The rows hold 16 crystals that contain magnesium. Their band gaps are calculated values, obtained with r2SCAN+rVV10 in the unnamed code. Mean atomic masses follow from the formulas. They are not results of the calculations.

```
crystal    structure  mean atomic mass (u)  band gap (eV)
SrMgF4        Cmc2_1                 31.32           7.74
CaMgF4          R-3m                 23.40           7.29
MgO2H2         P-3m1                 11.66           5.25
MgO             R-3m                 20.15           5.00
MgO             P3m1                 20.15           4.25
MgS         wurtzite                 28.18           4.12
MgS           P6_3mc                 28.18           4.12
MgO         P6_3/mmc                 20.15           4.05
MgO        CsCl type                 20.15           3.52
MgSe        wurtzite                 51.64           3.34
MgGeN2        Pna2_1                 31.24           3.34
MgSe          P6_3mc                 51.64           3.33
MgSe     zinc blende                 51.64           3.32
MgO            Pm-3n                 20.15           3.29
MgSe       rock salt                 51.64           2.48
MgB4            Pnma                 13.51           0.44
```

The band gap of SrMgF4 is the largest here, at 7.74 eV. That of MgB4 is the smallest, at 0.44 eV. Mean atomic mass and band gap show no clear relation in this table. SrMgF4 and MgGeN2 have nearly the same mean atomic mass, 31.32 u and 31.24 u. Their band gap differs clearly, 7.74 eV against 3.34 eV.